## Table of formation energy and mean nearest-neighbour distance for crystals of space group P3m1

Calculations with PBEsol in the unnamed plane-wave code gave the formation energy and mean nearest-neighbour distance of 9 crystals of space group P3m1. These values are collected in the table. Unlike the other columns, the mean atomic mass is fixed by the formula. It was not calculated.

```json
[
  {"crystal": "MgCdO2", "formation energy (eV/atom)": -1.80, "mean nearest-neighbour distance (Å)": 2.0255, "mean atomic mass (u)": 42.18},
  {"crystal": "GaAgO2", "formation energy (eV/atom)": -1.22, "mean nearest-neighbour distance (Å)": 2.0291, "mean atomic mass (u)": 52.40},
  {"crystal": "ZnSnO2", "formation energy (eV/atom)": -1.17, "mean nearest-neighbour distance (Å)": 2.0622, "mean atomic mass (u)": 54.02},
  {"crystal": "AlGa2BAs4", "formation energy (eV/atom)": -0.11, "mean nearest-neighbour distance (Å)": 2.3071, "mean atomic mass (u)": 59.62},
  {"crystal": "TaNbCo8Mo2", "formation energy (eV/atom)": -0.13, "mean nearest-neighbour distance (Å)": 2.4337, "mean atomic mass (u)": 78.10},
  {"crystal": "NaLiSe2", "formation energy (eV/atom)": -0.82, "mean nearest-neighbour distance (Å)": 2.6507, "mean atomic mass (u)": 46.97},
  {"crystal": "TiTaSi", "formation energy (eV/atom)": -0.12, "mean nearest-neighbour distance (Å)": 2.6848, "mean atomic mass (u)": 85.63},
  {"crystal": "TiNbGe", "formation energy (eV/atom)": -0.11, "mean nearest-neighbour distance (Å)": 2.7239, "mean atomic mass (u)": 71.13},
  {"crystal": "AlGaIn4Sb6", "formation energy (eV/atom)": -0.06, "mean nearest-neighbour distance (Å)": 2.7469, "mean atomic mass (u)": 107.21}
]
```

In most pairs of crystals, the one with the higher formation energy also has the larger mean nearest-neighbour distance. AlGa2BAs4 and NaLiSe2 break the tendency. With -0.11 eV/atom, the formation energy of AlGa2BAs4 is higher than the -0.82 eV/atom of NaLiSe2. Its mean nearest-neighbour distance, 2.3071 Å, is smaller than the 2.6507 Å of NaLiSe2. For AlGaIn4Sb6, the mean nearest-neighbour distance is 2.7469 Å. No other crystal here reaches that. At the other end stands MgCdO2, with 2.0255 Å.